## Point defects in crystals that contain zinc: gap between filled and empty levels, outward shift of the neighbours, defect formation energy and maximum shift of a host atom

The following 6 point defects in crystals that contain zinc are listed with their gap between filled and empty levels, outward shift of the neighbours, defect formation energy and maximum shift of a host atom, as calculated in VASP 6.6.1 with PBEsol.

| crystal | crystal structure | defect | gap between filled and empty levels (eV) | mean outward shift of neighbours (Å) | defect formation energy (eV) | max. shift of a host atom (Å) |
|---|---|---|---|---|---|---|
| Mg4ZnO5 | R-3m | Zn-on-Mg antisite (site 2 of 2), cell of 40 atoms | 3.26 | 0.0 | 2.8 | 0.03 |
| Ca2ZnN2 | I4/mmm | Zn-on-Ca antisite, cell of 25 atoms | 0.66 | -0.1 | 3.0 | 0.08 |
| ZnCu2SiSe4 | I-4 | Cu-on-Si antisite, cell of 32 atoms | 0.00 | 0.0 | 1.3 | 0.10 |
| MgZn2CdO4 | R3m | Cd-on-Mg antisite, cell of 32 atoms | 0.25 | 0.2 | 3.5 | 0.22 |
| ZnCr2O4 | spinel | Cr vacancy, cell of 27 atoms | 0.00 | 0.2 | 3.2 | 0.27 |
| ZnHg2Te2Se | Imm2 | Se-on-Hg antisite (next to 4 Te), cell of 30 atoms | 0.18 | 0.0 | 1.5 | 0.32 |

In most cases, the larger the gap between filled and empty levels, the smaller the maximum shift of a host atom. The tendency does not hold for the Se-on-Hg antisite in ZnHg2Te2Se and the Cu-on-Si antisite in ZnCu2SiSe4. Although the gap between filled and empty levels of the Se-on-Hg antisite in ZnHg2Te2Se (0.18 eV) is larger than that of the Cu-on-Si antisite in ZnCu2SiSe4 (0.00 eV), its maximum shift of a host atom (0.32 Å) is larger than that of the Cu-on-Si antisite in ZnCu2SiSe4 (0.10 Å).

All defects are neutral, and their energies are for atom exchange with the pure elements.